Overview of the calculated density of states near the Fermi level, lattice parameter a and Fermi velocity of crystals of space group P-3m1 that contain tin

The density of states near the Fermi level, lattice parameter a and Fermi velocity reported here for 13 crystals of space group P-3m1 that contain tin are calculated values. They were obtained with SIESTA, using PBEsol. The mean atomic mass is not a calculated quantity. It follows directly from the chemical formula.

```
crystal,DOS within 0.2 eV of the Fermi level (states/eV per atom),mean atomic mass (u),a (Å),mean Fermi velocity (×10⁵ m/s)
GeSn,0.2,95.7,4.33,4.5
AuRhSn2,0.4,134.3,4.17,8.1
AuPtSn2,0.4,157.4,4.24,7.8
AuPdSn2,0.4,135.2,4.20,9.5
CdAuSn2,0.4,136.7,4.49,8.6
NiCuSn2,0.4,89.9,4.03,8.4
SnP,0.2,74.8,4.12,5.0
ZnNiSn2,0.4,90.4,4.18,8.8
CoPdSn2,0.6,100.7,3.96,5.9
NiAgSn2,0.4,101.0,4.10,7.8
NiPdSn2,0.5,100.6,4.02,7.3
CoCuSn2,0.7,90.0,4.01,5.2
NiAuSn2,0.4,123.3,4.12,7.4
```

In general, a higher density of states near the Fermi level is accompanied by a smaller lattice parameter a. Counter to this tendency, the lattice parameter a of CdAuSn2 (4.49 Å) is larger than that of SnP (4.12 Å), even though the density of states near the Fermi level of CdAuSn2 is higher (0.4 states/eV per atom vs 0.2 states/eV per atom).